### Point defects in crystals that contain tungsten, with calculated outward shift of the neighbours and maximum shift of a host atom

For 9 point defects in crystals that contain tungsten we calculated the outward shift of the neighbours and maximum shift of a host atom with SevenNet-l3i5, using SevenNet, and collected the results in the table below.

```
crystal     crystal structure                                                      defect  mean outward shift of neighbours (Å)  max. shift of a host atom (Å)
WSiC2                    P3m1                   C vacancy (next to 4 W), cell of 31 atoms                                 -0.23                           0.25
Ta4Ru3W                I4/mmm                                Ta vacancy, cell of 31 atoms                                 -0.09                           0.16
Al5CuW2                P4/mmm         W vacancy (next to 8 Al and 4 Cu), cell of 31 atoms                                 -0.05                           0.10
W2MoSi4Ge2               Fmm2                                Ge vacancy, cell of 26 atoms                                 -0.04                           0.38
TaW3Si7Ge                  Cm                  Si vacancy (site 6 of 7), cell of 35 atoms                                 -0.03                           0.14
Ti4Al2WC3                 R3m  W-on-Al antisite (next to 6 Al and 6 Ti), cell of 40 atoms                                 -0.02                           0.05
AlW2N                P6_3/mmc                                Al vacancy, cell of 31 atoms                                  0.00                           0.10
W2Si3Ge                    Pm         W vacancy (next to 1 Ge and 9 Si), cell of 23 atoms                                  0.00                           0.11
WSiGe2O8                 Cmm2                   O vacancy (site 3 of 4), cell of 23 atoms                                  0.04                           0.63
```

The outward shift of the neighbours and the maximum shift of a host atom do not follow each other in any clear way here. The largest outward shift of the neighbours here is that of the O vacancy in WSiGe2O8, 0.04 Å, and the smallest is that of the C vacancy in WSiC2, -0.23 Å. Averaging the outward shift of the neighbours over the 4 crystals that contain germanium gives -0.01 Å. The same average over the other crystals gives -0.08 Å.